The table lists the band gap and formation energy of 8 crystals of space group Cmc2_1, calculated with PBEsol in GPAW. Mean atomic masses come from the formulas, not from the calculations.

| crystal | band gap (eV) | mean atomic mass (u) | formation energy (eV/atom) |
|---|---|---|---|
| Ba2YInSe5 | 1.06 | 97.03 | -1.645 |
| Sr2YInSe5 | 1.27 | 85.98 | -1.610 |
| BaPb2Sb2 | 0.00 | 159.05 | -0.384 |
| BaCa2P2 | 0.73 | 55.89 | -1.105 |
| Pt4Si3Ge | 0.00 | 117.15 | -0.663 |
| Ca2YInSe5 | 1.32 | 75.42 | -1.531 |
| GePb3C2 | 0.00 | 119.71 | 1.162 |
| NiAs | 0.00 | 66.81 | -0.325 |

A higher formation energy tends to go with a smaller band gap. One exception is Ca2YInSe5 compared with Ba2YInSe5: a higher formation energy (-1.531 eV/atom against -1.645 eV/atom), but a larger band gap (1.32 eV against 1.06 eV). The formation energy averages -1.595 eV/atom among the 3 crystals that contain indium and -0.263 eV/atom among the rest. With one element replaced by the next in its group, the formation energy goes down each time: Ca2YInSe5 -1.531 eV/atom, Sr2YInSe5 -1.610 eV/atom, Ba2YInSe5 -1.645 eV/atom.